For 11 crystals of three elements, the density and mean nearest-neighbour distance were calculated with GFN1-xTB in tblite, and the table gathers the results. Mean atomic masses are fixed by the formula alone and are not outputs of the calculations.

<table>
<tr><th>crystal</th><th>structure</th><th>density (g/cm³)</th><th>mean atomic mass (u)</th><th>mean nearest-neighbour distance (Å)</th></tr>
<tr><td>LiHgC12</td><td>P6/mmm</td><td>3.4</td><td>25</td><td>1.6677</td></tr>
<tr><td>V3WN4</td><td>P-3m1</td><td>9.7</td><td>49</td><td>2.0184</td></tr>
<tr><td>NbW2S6</td><td>Cm</td><td>7.3</td><td>73</td><td>2.4103</td></tr>
<tr><td>Al2GaAs3</td><td>Cmc2_1</td><td>4.3</td><td>58</td><td>2.4277</td></tr>
<tr><td>AlInAs2</td><td>R3m</td><td>5.0</td><td>73</td><td>2.4775</td></tr>
<tr><td>Si4GeSn3</td><td>Pmm2</td><td>4.4</td><td>68</td><td>2.4767</td></tr>
<tr><td>HfTi3N4</td><td>Cmmm</td><td>8.4</td><td>47</td><td>2.0752</td></tr>
<tr><td>Ga3In4P7</td><td>R3m</td><td>4.3</td><td>63</td><td>2.4819</td></tr>
<tr><td>Ti2CN</td><td>C2/m</td><td>5.3</td><td>30</td><td>2.0979</td></tr>
<tr><td>AlB5N6</td><td>P-62m</td><td>2.2</td><td>14</td><td>1.4946</td></tr>
<tr><td>Co4Si3Ge</td><td>R3</td><td>7.0</td><td>49</td><td>2.3805</td></tr>
</table>

A higher mean atomic mass generally goes with a larger mean nearest-neighbour distance here, although individual crystals may not follow it. The rule does not hold for every pair. NbW2S6 has a higher mean atomic mass than Ga3In4P7 (73 u against 63 u), yet a smaller mean nearest-neighbour distance (2.4103 Å against 2.4819 Å). V3WN4 and Ti2CN likewise do not follow the rule. The mean atomic mass of V3WN4 is 49 u and thus higher than that of Ti2CN at 30 u, whereas the mean nearest-neighbour distance of V3WN4, 2.0184 Å, is smaller than that of Ti2CN, 2.0979 Å. At the top stands Ga3In4P7, whose mean nearest-neighbour distance of 2.4819 Å is the largest in the table. At the other end lies AlB5N6, at 1.4946 Å.